The table holds calculated effective electron mass and effective hole mass. It covers 8 crystals that contain gallium. The method is rSCAN, and the program is GPAW 26.7.0. Geometries were taken from a PBE relaxation done beforehand.

| crystal | electron mass (mₑ) | hole mass (mₑ) |
|---|---|---|
| GaCuS2 (I-42d) | 0.156 | 0.429 |
| GaCuAsBr (I2_12_12_1) | 0.083 | 0.558 |
| GaAuAsCl (I2_12_12_1) | 0.121 | 0.349 |
| GaTlTeSe (C2) | 0.229 | 0.627 |
| LiGaAsCl (I2_12_12_1) | 0.513 | 0.760 |
| AlGaInN3 (P3m1) | 0.165 | 0.608 |
| AlGaO3 (R-3) | 0.326 | 1.628 |
| AlGa4InAs6 (C222) | 0.044 | 0.108 |

A larger effective electron mass tends to go with a larger effective hole mass. GaCuS2 and GaCuAsBr are one exception to this. The effective electron mass of GaCuS2 is larger (0.156 mₑ against 0.083 mₑ). Its effective hole mass is smaller (0.429 mₑ against 0.558 mₑ).